The table below lists the shear modulus and static permittivity of 14 crystals of four elements, all calculated with PBEsol in the unnamed plane-wave code.

| crystal | structure | shear modulus (GPa) | static relative permittivity |
|---|---|---|---|
| CsAg2ICl2 | P2_1/m | 3.96 | 7.5 |
| Na2Al2SeS3 | C2 | 11.15 | 8.1 |
| Ti2SiGeO8 | C2 | 16.59 | 5.2 |
| LiGaSeS | I2_12_12_1 | 19.53 | 8.3 |
| Al3GaTe2S4 | Cm | 19.94 | 8.8 |
| AlGaI6O18 | P3 | 21.76 | 10.0 |
| Al2GaCu3S6 | C2/m | 23.41 | 11.2 |
| Cd2SiGeP4 | I-4 | 38.59 | 14.2 |
| BaZnSO | Cmcm | 38.89 | 16.5 |
| Rb2KTa3O9 | P3m1 | 56.19 | 214.0 |
| Al4SeC2S | I-4 | 63.56 | 11.3 |
| Zn2GaIn3O8 | R-3m | 64.05 | 12.1 |
| LiTa2AgO6 | R3 | 67.66 | 60.1 |
| AlB5As2P4 | Cm | 109.90 | 10.5 |

There is a general tendency in the table for a higher shear modulus to go with a higher static permittivity, although it does not hold for every pair. It does not hold for AlB5As2P4 against BaZnSO: shear modulus 109.90 GPa against 38.89 GPa, but static permittivity 10.5 against 16.5, so the static permittivity of AlB5As2P4 is lower.